We calculated the formation energy and net spin moment per atom for 8 crystals that contain iron, using PBE in SIESTA, and collected the results in the table that follows. Keep in mind that the mean atomic mass is fixed by the formula and isn't calculated.

```
crystal,formation energy (eV/atom),mean atomic mass (u),net moment per atom (μB)
Sr2MnFeO6 (P4/mmm),-2.256,38.20,0.68
FeAgSO (R3m),-0.436,52.94,0.72
CrFePt2P2 (P-62m),-0.269,93.32,0.82
Fe3CoPt4 (C2/m),-0.235,125.85,1.57
InFe2Co (P4/mmm),0.195,71.36,1.59
Mn2Fe3Ni3Pt4 (Amm2),-0.152,102.82,1.63
Fe2Co (Fmmm),-0.038,56.87,2.31
Fe3Co2 (P4/mmm),-0.081,57.08,2.32
```

Looking across the table, a larger net spin moment per atom tends to come with a higher formation energy. The tendency does not hold for every pair. Fe3Co2 has the larger net spin moment per atom (2.32 μB against 1.59 μB for InFe2Co), yet its formation energy of -0.081 eV/atom is lower than that of InFe2Co, at 0.195 eV/atom. Of all the crystals here, the formation energy is highest for InFe2Co (0.195 eV/atom) and lowest for Sr2MnFeO6 (-2.256 eV/atom). The 4 crystals that contain cobalt have a mean formation energy of -0.040 eV/atom, while the others average -0.778 eV/atom. Whether all of these crystals can be made is not something this kind of calculation shows, and some of them exist only on paper.